# Calculated values of lattice parameter c and minimum direct gap for crystals with the wurtzite structure

Calculations with rVV10 in VASP 6.6.1 yield the lattice parameter c and minimum direct gap for 8 crystals with the wurtzite structure. These values make up the table.

| crystal | c (Å) | minimum direct gap (eV) |
|---|---|---|
| GaP | 6.429 | 1.192 |
| InP | 6.940 | 0.261 |
| GeSe | 5.968 | 1.352 |
| AlN | 5.040 | 4.028 |
| ZnS | 6.334 | 1.814 |
| BN | 4.240 | 8.228 |
| AlP | 6.405 | 2.337 |
| BP | 5.325 | 2.839 |

- Of all crystals in the table, InP has the largest lattice parameter c, at 6.940 Å. The smallest lattice parameter c belongs to BN, at 4.240 Å.
- The minimum direct gap mostly falls as the lattice parameter c rises.
- One exception is AlP. Its lattice parameter c of 6.405 Å exceeds the 5.968 Å of GeSe, but its minimum direct gap (2.337 eV) is larger than that of GeSe (1.352 eV).
- Of the crystals in the table, 4 contain phosphorus. Their lattice parameter c averages 6.275 Å, against 5.396 Å for the others.
- Consider BP 5.325 Å, AlP 6.405 Å, GaP 6.429 Å, InP 6.940 Å. These crystals differ in a single element from one group, and their lattice parameter c grows with every step down the group.